The values in the table come from rev-vdW-DF2 calculations in CP2K and give the lattice parameter a and formation energy of 7 crystals of space group P4/nmm that contain germanium.

```
crystal  a (Å)  formation energy (eV/atom)
PdWGe     3.83                      0.0751
PdMoGe    3.80                     -0.0598
TiPdGe    3.81                     -0.4173
BaGeCl4   5.25                     -1.8854
BaGeF4    4.34                     -3.1078
BaGeBr4   5.55                     -1.6432
BaGeH4    4.14                     -0.1562
```

Where the formation energy is higher, the lattice parameter a is mostly smaller. The tendency does not hold for BaGeBr4 and BaGeF4. With -1.6432 eV/atom against -3.1078 eV/atom, BaGeBr4 has the higher formation energy, yet its lattice parameter a is larger: 5.55 Å against 4.34 Å.

Along the series BaGeF4 4.34 Å, BaGeCl4 5.25 Å, BaGeBr4 5.55 Å, in which a single element descends its group, each step raises the lattice parameter a. The 3 crystals that contain palladium have a mean lattice parameter a of 3.81 Å, the others a mean of 4.82 Å. The lattice parameter a is largest for BaGeBr4, at 5.55 Å, and smallest for PdMoGe, at 3.80 Å.